# Density, effective hole mass and formation energy of crystals of space group I-42d

Each row of the table is one of 13 crystals of space group I-42d. The columns give the density, effective hole mass and formation energy. These are results of r2SCAN calculations in VASP.

```
crystal  density (g/cm³)  hole mass (mₑ)  formation energy (eV/atom)
CaTiN2               3.4            1.18                       −1.59
ZnBeS2               3.4            0.63                       −1.09
NaInS2               3.2            0.72                       −1.08
Be2SeS               3.4            0.57                       −1.07
LiInSe2              4.4            0.49                       −1.05
GaCuSe2              5.5            0.21                       −0.58
InAgSe2              5.6            0.15                       −0.53
MgSiP2               2.3            0.37                       −0.53
ZnSiP2               3.4            0.28                       −0.40
CaPbP2               4.4            0.51                       −0.38
ZnSnP2               4.5            0.18                       −0.27
Si2BP                2.7            0.28                       −0.21
B2SeC                4.7            0.33                        0.02
```

Crystals with a higher formation energy mostly have a smaller effective hole mass. An exception is B2SeC. Its formation energy of 0.02 eV/atom is higher than the −0.53 eV/atom of InAgSe2. Its effective hole mass of 0.33 mₑ is larger than the 0.15 mₑ of InAgSe2. No crystal in the table has an effective hole mass above that of CaTiN2, which is 1.18 mₑ. No crystal has one below that of InAgSe2, which is 0.15 mₑ.